Results for point defects in crystals that contain vanadium: distance to the site's neighbours, maximum atomic spin moment, change in volume per atom and density of states near the Fermi level

For 8 point defects in crystals that contain vanadium, the table gives the distance to the site's neighbours, maximum atomic spin moment, change in volume per atom and density of states near the Fermi level, all calculated in the unnamed plane-wave code at the r2SCAN level.

```
crystal   crystal structure                      defect  mean distance to neighbours (Å)  max. spin moment of an atom (μB)  change in volume (%)  DOS within 0.4 eV of the Fermi level (states/eV per atom)
NbVO4                I4_1md                       25% W                             1.94                             1.607                −0.331                                                        0.2
V3Al2WC2               P3m1  Mn-doped, cell of 32 atoms                             2.04                             2.757                −0.011                                                        0.5
V2O3                   R-3c                    6.25% Mn                             2.11                             4.039                 0.136                                                        0.5
Ti2VPt              Heusler  Zn-doped, cell of 32 atoms                             2.66                             1.932                 0.421                                                        0.8
HfTi2VO8               Cmm2  Cr-doped, cell of 24 atoms                             1.98                             2.354                 0.865                                                        0.0
VRu               CsCl type  Mn-doped, cell of 32 atoms                             2.64                             3.884                 1.000                                                        1.0
TiV3O8                 Cmmm  Cl-doped, cell of 24 atoms                             2.40                             0.984                 7.787                                                        0.3
VO2                  rutile                    12.5% Se                             2.43                             1.122                21.543                                                        0.3
```

Among these, Zn-doped Ti2VPt has the largest distance to the site's neighbours (2.66 Å) and NbVO4 with 25% W has the smallest distance to the site's neighbours (1.94 Å). On the whole, a larger distance to the site's neighbours goes along with a higher density of states near the Fermi level in this table. Cl-doped TiV3O8 doesn't follow this tendency: its distance to the site's neighbours is larger than that of Mn-doped V3Al2WC2 (2.40 Å against 2.04 Å), yet its density of states near the Fermi level is lower (0.3 states/eV per atom against 0.5 states/eV per atom). The 5 crystals that contain oxygen have a mean distance to the site's neighbours of 2.17 Å, the others one of 2.45 Å.